# Minimum direct gap, ionisation energy and electron affinity of sheets that contain sulfur

The table lists the minimum direct gap, ionisation energy and electron affinity of 6 sheets that contain sulfur. All values were calculated with rev-vdW-DF2 in VASP 6.6.1. All calculations start from structures that had been relaxed with r2SCAN+D3(BJ).

| crystal | form | minimum direct gap (eV) | ionisation energy (eV) | electron affinity (eV) |
|---|---|---|---|---|
| ZrHfS4 | 3 layers | 1.10 | 6.56 | 5.5 |
| In2SeS | 2 layers | 1.18 | 5.91 | 4.8 |
| HfSn3S8 | 2 layers | 1.24 | 6.75 | 6.0 |
| GeSn3S8 | single layer | 1.22 | 6.78 | 5.6 |
| HfPtS4 | 2 layers | 1.16 | 6.31 | 5.4 |
| ZrHfTiS6 | 2 layers | 1.06 | 6.38 | 5.7 |

HfSn3S8 has the largest electron affinity in the table, at 6.0 eV. In2SeS has the smallest, at 4.8 eV. Crystals with a higher ionisation energy mostly have a larger electron affinity as well. The tendency has exceptions. Compare ZrHfS4 with ZrHfTiS6. The ionisation energy of ZrHfS4 is higher, at 6.56 eV versus 6.38 eV. Its electron affinity, at 5.5 eV versus 5.7 eV, is smaller all the same.